## Volume per atom, band gap, effective electron mass and density for a set of crystals that contain thallium

The table below lists the volume per atom, band gap, effective electron mass and density of 9 crystals that contain thallium, as calculated with r2SCAN+rVV10 in the unnamed plane-wave code.

| crystal | volume per atom (Å³) | band gap (eV) | electron mass (mₑ) | density (g/cm³) |
|---|---|---|---|---|
| Cs3TlSn2Cl12 (P-4m2) | 29.28 | 3.00 | 0.51 | 3.99 |
| CsTlSnCl6 (F-43m) | 28.41 | 2.95 | 0.49 | 4.34 |
| CsTl3Sn2Cl12 (P-4m2) | 27.53 | 2.88 | 0.46 | 4.72 |
| Tl2SnCl6 (Fm-3m) | 26.71 | 2.81 | 0.43 | 5.11 |
| GaTlSeS (P-6m2) | 25.89 | 0.70 | 0.11 | 6.17 |
| Y2TlCuS4 (Cmcm) | 22.62 | 1.03 | 0.61 | 5.27 |
| Tl2O (R-3m) | 22.60 | 0.79 | 0.17 | 10.40 |
| TlF (rock salt) | 20.94 | 2.21 | 0.27 | 8.86 |
| HfTl4SnF12 (P-3m1) | 16.42 | 4.83 | 0.66 | 7.54 |

The highest density in the table belongs to Tl2O (10.40 g/cm³), the lowest to Cs3TlSn2Cl12 (3.99 g/cm³). A tendency can be seen for the volume per atom to be smaller in those crystals whose density is higher. The tendency does not hold for Tl2O and HfTl4SnF12. With a density of 10.40 g/cm³, Tl2O exceeds HfTl4SnF12 (7.54 g/cm³) in this respect, but its volume per atom of 22.60 Å³ is larger than that of HfTl4SnF12, which is 16.42 Å³. The higher density of Tl2O compared with HfTl4SnF12 comes from its mean atomic mass, 142 u as opposed to 75 u, which more than offsets its larger volume per atom.